Let's start with the table. It has 11 films that contain silicon, and the density of states near the Fermi level, work function and mean nearest-neighbour distance for each come from calculations with PBE in the unnamed plane-wave code.

```json
[
  {"crystal": "PdPtSi(10-10)", "crystal structure": "P-62m", "film": "11.2 Å", "DOS within 0.2 eV of the Fermi level (states/eV per atom)": 0.28, "work function (eV)": 4.829, "mean nearest-neighbour distance (Å)": 2.4297},
  {"crystal": "NiIrSi2(010)", "crystal structure": "–", "film": "12 Å, Ir at the surface", "DOS within 0.2 eV of the Fermi level (states/eV per atom)": 0.35, "work function (eV)": 4.676, "mean nearest-neighbour distance (Å)": 2.3275},
  {"crystal": "PdPtSiGe(010)", "crystal structure": "P2_1/m", "film": "7.2 Å", "DOS within 0.2 eV of the Fermi level (states/eV per atom)": 0.36, "work function (eV)": 4.621, "mean nearest-neighbour distance (Å)": 2.4159},
  {"crystal": "MoSiGe(100)", "crystal structure": "Pmn2_1", "film": "6.8 Å", "DOS within 0.2 eV of the Fermi level (states/eV per atom)": 0.38, "work function (eV)": 4.571, "mean nearest-neighbour distance (Å)": 2.5191},
  {"crystal": "Ni2RuSi6(001)", "crystal structure": "Immm", "film": "17.5 Å", "DOS within 0.2 eV of the Fermi level (states/eV per atom)": 0.40, "work function (eV)": 4.936, "mean nearest-neighbour distance (Å)": 2.3589},
  {"crystal": "CoNiSi2(110)", "crystal structure": "–", "film": "9 Å, Co at the surface", "DOS within 0.2 eV of the Fermi level (states/eV per atom)": 0.57, "work function (eV)": 4.880, "mean nearest-neighbour distance (Å)": 2.3089},
  {"crystal": "Mn2SiGe(001)", "crystal structure": "P2_1", "film": "4.6 Å", "DOS within 0.2 eV of the Fermi level (states/eV per atom)": 0.66, "work function (eV)": 4.364, "mean nearest-neighbour distance (Å)": 2.4085},
  {"crystal": "Ba3Al2Si2(010)", "crystal structure": "Immm", "film": "10.2 Å", "DOS within 0.2 eV of the Fermi level (states/eV per atom)": 0.73, "work function (eV)": 2.745, "mean nearest-neighbour distance (Å)": 2.8823},
  {"crystal": "TaSi2(0001)", "crystal structure": "P6_222", "film": "8.8 Å", "DOS within 0.2 eV of the Fermi level (states/eV per atom)": 0.76, "work function (eV)": 4.197, "mean nearest-neighbour distance (Å)": 2.5942},
  {"crystal": "TiV4Si3(101)", "crystal structure": "I4/mcm", "film": "6.3 Å", "DOS within 0.2 eV of the Fermi level (states/eV per atom)": 1.03, "work function (eV)": 4.032, "mean nearest-neighbour distance (Å)": 2.4678},
  {"crystal": "Co6MoSi6(10-11)", "crystal structure": "P6/mmm", "film": "3.7 Å", "DOS within 0.2 eV of the Fermi level (states/eV per atom)": 1.10, "work function (eV)": 4.756, "mean nearest-neighbour distance (Å)": 2.2320}
]
```

There's a tendency here in the other direction. Where the work function is larger, the mean nearest-neighbour distance is usually smaller. Against the trend, Ni2RuSi6(001) has a larger work function than Co6MoSi6(10-11), 4.936 eV against 4.756 eV, and a mean nearest-neighbour distance that is larger, 2.3589 Å against 2.2320 Å. Another case of the same kind is PdPtSi(10-10) next to NiIrSi2(010). Here PdPtSi(10-10) sits at 4.829 eV in work function and NiIrSi2(010) at 4.676 eV, so PdPtSi(10-10) is the one whose work function is larger. Even so, PdPtSi(10-10) has a mean nearest-neighbour distance of 2.4297 Å, which is larger than the 2.3275 Å of NiIrSi2(010). Among these crystals, Ba3Al2Si2(010) has the largest mean nearest-neighbour distance, 2.8823 Å, while Co6MoSi6(10-11) has the smallest, 2.2320 Å.